Net spin moments per atom of crystals that contain gadolinium

Here we consider 8 crystals that contain gadolinium and report their net spin moments per atom, which were calculated at the TASK level with VASP. The crystal structures entering these calculations had been relaxed with PBEsol in a prior step. The mean atomic mass simply reflects the formula of each crystal and is not a calculated result.

| crystal | structure | mean atomic mass (u) | net moment per atom (μB) |
|---|---|---|---|
| Gd2O3 | P-3m1 | 72.5 | 2.80 |
| Gd2O3 | R-3c | 72.5 | 2.80 |
| GdGaO3 | R3c | 55.0 | 1.40 |
| GdInO3 | P-3m1 | 64.0 | 1.40 |
| GdInO3 | P3m1 | 64.0 | 1.40 |
| GdNbO4 | C2/c | 52.4 | 1.17 |
| GdBi2ClO4 | P4/mmm | 84.3 | 0.88 |
| GdSiO | R-3m | 67.1 | 0.00 |

Knowing the mean atomic mass of a crystal in this set says little about its net spin moment per atom.